# Band gap, ionisation energy and electron affinity for a set of films with (110) faces

This table contains 11 films with (110) faces and their band gap, ionisation energy and electron affinity, each calculated with LAK in VASP. All structures were relaxed with PBEsol before these calculations.

| crystal | crystal structure | film | band gap (eV) | ionisation energy (eV) | electron affinity (eV) |
|---|---|---|---|---|---|
| Hg2SeS(110) | – | 9 Å, S at the surface | 0.9 | 5.738 | 4.8 |
| NbN(110) | I4_1md | 7.1 Å | 0.2 | 2.757 | 2.6 |
| Na2PS3(110) | C2/m | 16.7 Å | 3.5 | 5.344 | 1.9 |
| AlB2N3(110) | – | 8 Å, Al at the surface | 0.3 | 2.855 | 2.5 |
| Si2N2O(110) | – | 9 Å, N at the surface | 4.3 | 6.978 | 2.7 |
| AlN(110) | rock salt | 15.7 Å | 1.7 | 4.697 | 3.0 |
| TiSiO4(110) | Imm2 | 4.9 Å | 0.7 | 6.386 | 5.6 |
| TiO2(110) | I4_1/amd | 6.7 Å | 2.7 | 6.874 | 4.1 |
| AlSb(110) | zinc blende | 19.6 Å | 1.0 | 4.995 | 4.0 |
| SiGe(110) | zinc blende | 17.7 Å, H-capped | 1.4 | 4.679 | 3.3 |
| SiGeO4(110) | C222_1 | 15.0 Å | 5.0 | 8.703 | 3.7 |

The band gap is mostly larger where the ionisation energy is higher, though not in every case. The tendency does not hold for TiSiO4(110) and AlN(110). Although TiSiO4(110) has the higher ionisation energy, 6.386 eV compared with 4.697 eV, its band gap of 0.7 eV is smaller than the 1.7 eV of AlN(110). Hg2SeS(110) and SiGe(110) form a further exception: Hg2SeS(110) has the higher ionisation energy (5.738 eV against 4.679 eV), yet its band gap is smaller than that of SiGe(110) (0.9 eV against 1.4 eV). Crystals that contain oxygen, 4 in number, average a band gap of 3.2 eV. The rest average 1.3 eV.